Computed formation energy, band gap and effective electron mass, crystals that contain germanium

Calculated formation energy, band gap and effective electron mass for 11 crystals that contain germanium are tabulated here. Method: LDA, program: SIESTA. The mean atomic mass is not a calculated result. It follows from the formula.

| crystal | formation energy (eV/atom) | band gap (eV) | mean atomic mass (u) | electron mass (mₑ) |
|---|---|---|---|---|
| Y2Ge2Te5 (P-3m1) | -0.80 | 0.87 | 106.79 | 1.0 |
| GeSe2 (Fdd2) | -0.15 | 1.31 | 76.86 | 1.0 |
| ZrHfGe2O8 (I-4) | -2.97 | 3.90 | 45.25 | 0.8 |
| Cs3Rb3Au2Ge8 (Pmm2) | -0.33 | 0.70 | 101.88 | 0.6 |
| Ge2OF5 (C2/m) | -2.42 | 3.15 | 32.03 | 0.6 |
| SiGeSe2S2 (P1) | -0.47 | 1.31 | 53.80 | 0.5 |
| Si6GeSnO16 (C2/m) | -2.86 | 3.41 | 25.66 | 0.5 |
| Hf2SiGeO8 (C2/m) | -3.15 | 1.42 | 48.81 | 0.4 |
| Si3Ge3N8 (Imm2) | -0.98 | 1.99 | 29.59 | 0.4 |
| Si2Ge3SnN8 (P1) | -0.69 | 2.21 | 36.06 | 0.3 |
| GeSnBi4Te8 (C2/m) | -0.22 | 0.32 | 146.29 | 0.1 |

The 3 crystals that contain tin have a mean effective electron mass of 0.3 mₑ. The others average 0.7 mₑ. No clear link between the mean atomic mass and the effective electron mass is visible here. Calculated with LDA, band gaps usually come out smaller than measured. Whether every crystal here can actually be made is not settled by calculations of this kind. Some are known only on paper.